**Young's modulus, mean nearest-neighbour distance and bulk modulus of crystals of space group P31m that contain nitrogen**

The table holds calculated Young's modulus, mean nearest-neighbour distance and bulk modulus of 6 crystals of space group P31m that contain nitrogen. Method: MACE-MPA-0. Program: MACE. The mean atomic mass is not a calculated result. It follows from the formula.

```
crystal      Young's modulus (GPa)  mean nearest-neighbour distance (Å)  bulk modulus (GPa)  mean atomic mass (u)
TaNbN                          265                               2.1623              279.00                  96.0
Hf3WMo2C3N3                    245                               2.1969              240.28                  82.4
Al5GaN6                        270                               1.9084              177.98                  24.1
In6P5N                          74                               2.4169               71.43                  71.5
In6As5N                         63                               2.4767               58.46                  89.8
In6Sb5N                         52                               2.5755               48.00                 109.3
```

The mean nearest-neighbour distance and the Young's modulus rank the crystals in exactly opposite order.